Table of density and volume per atom, calculated with PBE in the unnamed code, covering 20 crystals of space group R-3m that contain carbon. Mean atomic masses were taken from the formulae and are not outputs of the runs.

| crystal | mean atomic mass (u) | density (g/cm³) | volume per atom (Å³) |
|---|---|---|---|
| BeC2 | 11.01 | 2.86 | 6.4 |
| B3C | 11.11 | 2.19 | 8.4 |
| CaC6 | 16.02 | 2.53 | 10.5 |
| AlC2 | 17.00 | 2.91 | 9.7 |
| SiC2 | 17.37 | 3.22 | 8.9 |
| Be2Ga2C3 | 27.64 | 3.99 | 11.5 |
| BaBeC5 | 29.49 | 3.14 | 15.6 |
| ZnC2 | 29.80 | 3.98 | 12.4 |
| Zr2Ti3C5 | 38.61 | 5.65 | 11.3 |
| Zr3Ti2C5 | 42.95 | 5.98 | 11.9 |
| Y2MgC2 | 45.23 | 3.81 | 19.7 |
| Mo2C3 | 45.59 | 5.56 | 13.6 |
| WSi2C3 | 46.01 | 5.17 | 14.8 |
| Cd2C3 | 52.17 | 5.55 | 15.6 |
| Mo4C3 | 59.98 | 8.72 | 11.4 |
| Ba2C3 | 62.14 | 5.59 | 18.5 |
| Rh2C | 72.61 | 10.13 | 11.9 |
| HfC | 95.25 | 12.59 | 12.6 |
| TaWC2 | 97.20 | 14.90 | 10.8 |
| Hf5C3 | 116.06 | 10.97 | 17.6 |

Of all entries, TaWC2 shows the highest density (14.90 g/cm³) and B3C the lowest (2.19 g/cm³). In crystals whose density is higher, the mean atomic mass is mostly higher.

Zr2Ti3C5 goes against this: its density is higher than that of WSi2C3 (5.65 g/cm³ against 5.17 g/cm³), yet its mean atomic mass of 38.61 u is lower than the 46.01 u of WSi2C3. Density is mean atomic mass over volume per atom. The atoms of WSi2C3 are heavier than those of Zr2Ti3C5, but they occupy 14.8 Å³ each against 11.3 Å³, and that is why WSi2C3 comes out less dense. Densities from PBE are usually slightly too low, since its volumes come out slightly too large.